Below are 11 films that contain tin with their band gap and ionisation energy. All values come from PBE calculations run in the unnamed plane-wave code.

```
crystal            crystal structure                     film  band gap (eV)  ionisation energy (eV)
Ge2Sn3C(11-20)                  P3m1                    4.1 Å            0.4                   4.468
SiGe2Sn3C6(010)                   Cm                   10.2 Å            0.6                   5.038
La2NiSnO6(010)                P2_1/c                    5.8 Å            0.6                   4.485
Si2GeSn(11-20)                  P3m1         10.3 Å, H-capped            1.1                   4.584
Sn4PbTe2S3(11-20)                R3m                    4.3 Å            1.2                   4.675
SnO2(0001)                    P3_221                   12.8 Å            1.5                   7.364
HfSnO4(110)                 I4_1/amd                    9.6 Å            1.9                   7.154
Si5Sn(11-20)                    P3m1          4.0 Å, H-capped            2.1                   5.103
Sr2ZrSnO6(100)                P4/mbm                    8.7 Å            2.2                   5.920
Ca3Sn2Br10(001)                    –  11 Å, Sn at the surface            2.9                   6.210
RbTlSnF6(11-20)                 P3m1                    6.2 Å            4.8                   6.812
```

Sorting by ionisation energy roughly sorts by band gap too: a higher ionisation energy mostly goes with a larger band gap. The tendency does not hold for SnO2(0001) and Sr2ZrSnO6(100). With an ionisation energy of 7.364 eV against 5.920 eV, SnO2(0001) still has a band gap of 1.5 eV, which is smaller than the 2.2 eV of Sr2ZrSnO6(100).

The same happens for HfSnO4(110) compared with Ca3Sn2Br10(001). With 7.154 eV against 6.210 eV, HfSnO4(110) has the higher ionisation energy of the two, while its band gap (1.9 eV) is smaller than that of Ca3Sn2Br10(001) (2.9 eV). SnO2(0001) has the highest ionisation energy, at 7.364 eV. Ge2Sn3C(11-20) has the lowest, at 4.468 eV.